# Calculated c-axis Drude plasma energy, volume per atom, density and c-axis product of resistivity and mean free path of crystals of space group R-3m

For 6 crystals of space group R-3m, the c-axis Drude plasma energy, volume per atom, density and c-axis product of resistivity and mean free path were calculated with PBEsol, using GPAW 26.7.0. The results are given in the following table.

| crystal | c-axis Drude plasma energy (eV) | volume per atom (Å³) | density (g/cm³) | c-axis product of resistivity and mean free path (×10⁻¹⁶ Ω m²) |
|---|---|---|---|---|
| CaGa2 | 4.03 | 24.177 | 4.110 | 23.131 |
| ZrTaGe2 | 4.23 | 18.620 | 9.306 | 14.384 |
| Ti2Mo3 | 4.78 | 15.332 | 8.309 | 9.411 |
| In2AsP | 6.88 | 21.340 | 6.527 | 9.378 |
| PdRh | 7.97 | 14.087 | 12.338 | 3.773 |
| InTl | 9.38 | 26.680 | 9.933 | 8.367 |

The density was highest for PdRh, at 12.338 g/cm³, and lowest for CaGa2, at 4.110 g/cm³. A tendency was apparent for the density to be lower in crystals whose c-axis product of resistivity and mean free path was larger. This did not hold for ZrTaGe2 and In2AsP. The c-axis product of resistivity and mean free path of ZrTaGe2, 14.384 ×10⁻¹⁶ Ω m², exceeded that of In2AsP, 9.378 ×10⁻¹⁶ Ω m², but the density of ZrTaGe2 was higher, at 9.306 g/cm³ against 6.527 g/cm³.